## Table of volume per atom, density and density of states near the Fermi level for crystals of space group Cmmm

The table below gives the volume per atom, density and density of states near the Fermi level of 11 crystals of space group Cmmm, as calculated with optB86b-vdW in VASP. Unlike the other columns, the mean atomic mass requires no calculation, being fixed by the formula.

| crystal | volume per atom (Å³) | mean atomic mass (u) | density (g/cm³) | DOS within 0.2 eV of the Fermi level (states/eV per atom) |
|---|---|---|---|---|
| Ta2Se5 | 28.2 | 108.1 | 6.37 | 0.6 |
| HfTiGe2 | 17.4 | 92.9 | 8.84 | 0.5 |
| Y2MgNiAu | 21.5 | 91.6 | 7.06 | 0.7 |
| WSO | 14.4 | 77.3 | 8.94 | 0.4 |
| Y2MgCdNi | 22.9 | 74.6 | 5.42 | 0.8 |
| Ta2S5 | 24.3 | 74.6 | 5.10 | 0.5 |
| V5Ir | 13.2 | 74.5 | 9.36 | 0.8 |
| HfTiSi2 | 16.0 | 70.6 | 7.34 | 0.5 |
| HfTiC2 | 11.8 | 62.6 | 8.78 | 0.3 |
| LiY2MgNi | 22.8 | 53.5 | 3.90 | 0.7 |
| ZnAl | 16.4 | 46.2 | 4.69 | 0.4 |

- Of the crystals in the table, Ta2Se5 has the largest volume per atom, at 28.2 Å³, and HfTiC2 the smallest, at 11.8 Å³.
- As a rule, the density and the volume per atom move in opposite directions in this table, although individual crystals may depart from this.
- An exception is found in Ta2Se5 and LiY2MgNi. The density of Ta2Se5 is higher (6.37 g/cm³ against 3.90 g/cm³), but its volume per atom, at 28.2 Å³, is larger than that of LiY2MgNi, at 22.8 Å³.
- Although Ta2Se5 has the larger volume per atom, it is the denser of the two, because its atoms are heavier on average: 108.1 u against 53.5 u for LiY2MgNi.
- The volume per atom increases at every step of the series HfTiC2 11.8 Å³, HfTiSi2 16.0 Å³, HfTiGe2 17.4 Å³, in which a single element is replaced by the next one down its group.